## Density and lattice parameter a of crystals with the fcc structure

This entry covers 8 crystals with the fcc structure. Their density and lattice parameter a come from BLYP+D4 calculations run in GPAW.

```json
[
  {"crystal": "Cu", "density (g/cm³)": 9.22, "a (Å)": 3.58},
  {"crystal": "Ir", "density (g/cm³)": 22.34, "a (Å)": 3.85},
  {"crystal": "Pd", "density (g/cm³)": 11.51, "a (Å)": 3.95},
  {"crystal": "Ni", "density (g/cm³)": 9.07, "a (Å)": 3.50},
  {"crystal": "Pb", "density (g/cm³)": 10.97, "a (Å)": 5.01},
  {"crystal": "Al", "density (g/cm³)": 2.83, "a (Å)": 3.98},
  {"crystal": "Au", "density (g/cm³)": 18.01, "a (Å)": 4.17},
  {"crystal": "Pt", "density (g/cm³)": 20.79, "a (Å)": 3.96}
]
```

In this table, the density and the lattice parameter a show no clear relation. Of all the crystals listed, Ir comes out with the highest density (22.34 g/cm³), while Al has the lowest (2.83 g/cm³).